I ran LDA (VWN) calculations in FLEUR for 8 crystals of the Cu3Au type. The table gives the resulting degree of spin polarisation near the Fermi level and density of states near the Fermi level for each of them. The crystal structures come from an earlier relaxation with PBE.

| crystal | degree of spin polarisation (%) | DOS within 0.2 eV of the Fermi level (states/eV per atom) |
|---|---|---|
| VAg3 | 35.06 | 0.8 |
| MnZn3 | 24.57 | 0.6 |
| FePt3 | 38.41 | 1.2 |
| FeNi3 | 59.97 | 0.8 |
| CoPd3 | 64.07 | 1.7 |
| Mn3Ge | 61.25 | 1.2 |
| MnPt3 | 27.78 | 0.9 |
| Fe3Pt | 44.73 | 1.2 |

No crystal in the table has a degree of spin polarisation near the Fermi level above that of CoPd3 (64.07 %) or below that of MnZn3 (24.57 %). A higher degree of spin polarisation near the Fermi level tends to come with a higher density of states near the Fermi level here, although the pattern is not strict. There are exceptions, such as FeNi3 and FePt3: FeNi3 has the higher degree of spin polarisation near the Fermi level (59.97 % against 38.41 %), yet its density of states near the Fermi level is lower (0.8 states/eV per atom against 1.2 states/eV per atom).